### Calculated lattice parameter c and volume per atom of crystals of space group I4/mmm

This table gives calculated lattice parameter c and volume per atom for 10 crystals of space group I4/mmm. The calculations used MS0 and were run in VASP.

| crystal | c (Å) | volume per atom (Å³) |
|---|---|---|
| HfCu2Si2 | 10.091 | 13.802 |
| GaSe | 10.526 | 20.414 |
| AlSe | 10.829 | 20.079 |
| Zr2N2O | 11.046 | 17.726 |
| As2SeO2 | 11.106 | 14.171 |
| WSi2 | 7.822 | 13.374 |
| InSe | 11.455 | 25.008 |
| HfRu2Si2 | 9.187 | 15.198 |
| HfNi2Si2 | 9.506 | 13.203 |
| HfCo2Si2 | 9.480 | 12.925 |

The largest lattice parameter c belongs to InSe (11.455 Å), the smallest lattice parameter c to WSi2 (7.822 Å). Crystals with a larger lattice parameter c tend to have a larger volume per atom as well.

As2SeO2 and GaSe go against this. As2SeO2 has the larger lattice parameter c (11.106 Å against 10.526 Å), yet its volume per atom is smaller (14.171 Å³ against 20.414 Å³). The lattice parameter c has no steady trend down the group: AlSe 10.829 Å, GaSe 10.526 Å, InSe 11.455 Å. Averaged over the 5 crystals that contain silicon, the lattice parameter c is 9.217 Å. For the others it is 10.992 Å.